Crystals that contain nickel, computed shear modulus, c-axis Drude plasma energy and Debye temperature

This table holds shear modulus, c-axis Drude plasma energy and Debye temperature for 13 crystals that contain nickel, all calculated in the unnamed plane-wave code at the r2SCAN level.

```
crystal            shear modulus (GPa)  c-axis Drude plasma energy (eV)  elastic Debye temperature (K)
Al3NiCu (P3m1)                      93                            5.008                          600.4
Al2NiRu (P4/mmm)                   114                            4.596                          572.1
Mg2Ni3B (R-3m)                      83                            5.544                          561.6
AlNi (CsCl type)                    83                            7.214                          541.4
HfNiRuSi2 (I-4m2)                  100                            5.835                          452.1
NiCuRu (P3m1)                       98                            5.366                          449.7
Al3CoNiPt (P4mm)                    82                            5.211                          440.8
NiCu (P4/mmm)                       69                            5.503                          411.7
GaNiCu (P3m1)                       45                            6.672                          331.8
NiAgIr2 (P4/mmm)                    88                            5.658                          321.9
NiCu2Ag (I4/mmm)                    48                            6.401                          321.4
NiCu2Pt (I4/mmm)                    57                            5.427                          307.3
NiPdSn2 (P-3m1)                     43                            4.802                          276.5
```

C-axis Drude plasma energy ranges from 4.596 eV for Al2NiRu to 7.214 eV for AlNi. Within these crystals, shear modulus says little about c-axis Drude plasma energy. Similar shear modulus does not mean similar c-axis Drude plasma energy. AlNi: 83 GPa, 7.214 eV. Al3CoNiPt: 82 GPa, 5.211 eV.